This table holds calculated values, not measured ones: the mean nearest-neighbour distance and formation energy of 19 crystals that contain silicon, obtained with PET-MAD-S 1.6 in UPET.

```json
[
  {"crystal": "BaSi6N8", "structure": "Imm2", "mean nearest-neighbour distance (Å)": 1.782, "formation energy (eV/atom)": -1.3417},
  {"crystal": "ZnSiN2", "structure": "P2_1/c", "mean nearest-neighbour distance (Å)": 1.797, "formation energy (eV/atom)": -0.9080},
  {"crystal": "HfTi3Si4", "structure": "Pmc2_1", "mean nearest-neighbour distance (Å)": 2.488, "formation energy (eV/atom)": -0.7994},
  {"crystal": "Y4Al4SiGe3", "structure": "Amm2", "mean nearest-neighbour distance (Å)": 2.766, "formation energy (eV/atom)": -0.7208},
  {"crystal": "ZrSi2Ge3N8", "structure": "C2", "mean nearest-neighbour distance (Å)": 1.775, "formation energy (eV/atom)": -0.6809},
  {"crystal": "Zr3Si", "structure": "P4_2/n", "mean nearest-neighbour distance (Å)": 2.777, "formation energy (eV/atom)": -0.6127},
  {"crystal": "TiMoSi4", "structure": "Amm2", "mean nearest-neighbour distance (Å)": 2.491, "formation energy (eV/atom)": -0.3494},
  {"crystal": "VW2Si4Ge2", "structure": "Fmmm", "mean nearest-neighbour distance (Å)": 2.592, "formation energy (eV/atom)": -0.1996},
  {"crystal": "Si3GeC4", "structure": "Pmm2", "mean nearest-neighbour distance (Å)": 1.896, "formation energy (eV/atom)": -0.1675},
  {"crystal": "TaSiC2", "structure": "Pm", "mean nearest-neighbour distance (Å)": 1.939, "formation energy (eV/atom)": -0.0924},
  {"crystal": "Si5Ge", "structure": "I-4m2", "mean nearest-neighbour distance (Å)": 2.364, "formation energy (eV/atom)": 0.0020},
  {"crystal": "Si12Ge3Sn", "structure": "R3m", "mean nearest-neighbour distance (Å)": 2.381, "formation energy (eV/atom)": 0.0459},
  {"crystal": "SiGe2Sn", "structure": "Pm", "mean nearest-neighbour distance (Å)": 2.463, "formation energy (eV/atom)": 0.0523},
  {"crystal": "SiGe2Sn", "structure": "C2/m", "mean nearest-neighbour distance (Å)": 2.460, "formation energy (eV/atom)": 0.0567},
  {"crystal": "Si3Ge4Sn", "structure": "P3m1", "mean nearest-neighbour distance (Å)": 2.436, "formation energy (eV/atom)": 0.0646},
  {"crystal": "Si7GeSn2", "structure": "Imm2", "mean nearest-neighbour distance (Å)": 2.428, "formation energy (eV/atom)": 0.0976},
  {"crystal": "SiPb2N4", "structure": "I-42d", "mean nearest-neighbour distance (Å)": 1.876, "formation energy (eV/atom)": 0.2942},
  {"crystal": "Si5C", "structure": "Amm2", "mean nearest-neighbour distance (Å)": 2.085, "formation energy (eV/atom)": 0.3015},
  {"crystal": "Si3Ge3Pb2C2", "structure": "R3m", "mean nearest-neighbour distance (Å)": 2.224, "formation energy (eV/atom)": 0.5258}
]
```

In this table I see no clear relation between the formation energy and the mean nearest-neighbour distance.

I should add that such calculations leave open whether each of these crystals can be made. Some of them exist only on paper.